We calculated the mean nearest-neighbour distances of 9 crystals that contain sulfur with PBE in VASP, and the table summarizes the results. The mean atomic mass is included for reference. It is fixed by the formula, not computed.

\begin{tabular}{lrr}
\hline
crystal & mean atomic mass (u) & mean nearest-neighbour distance (Å) \\
\hline
Ag2GeS3 (Cc) & 64.09 & 2.333 \\
Mg2SeS (P4/mmm) & 39.91 & 2.683 \\
NaLiTaNbS6 (R3) & 49.61 & 2.386 \\
Zr2HfTiS8 (P-42m) & 55.44 & 2.457 \\
Ta3SbS10 (Pm) & 70.37 & 2.353 \\
Ge2TeS (Pm) & 76.23 & 2.560 \\
HfTiSn2S8 (C2/m) & 60.02 & 2.510 \\
Zr3Hf2S10 (R-3m) & 63.42 & 2.689 \\
In2TeS (Pmn2\_1) & 97.32 & 2.646 \\
\hline
\end{tabular}

Sorting the table by mean atomic mass does not bring the mean nearest-neighbour distance into any recognizable order. Looking at the mean nearest-neighbour distance column, the largest value is 2.689 Å for Zr3Hf2S10 and the smallest is 2.333 Å for Ag2GeS3.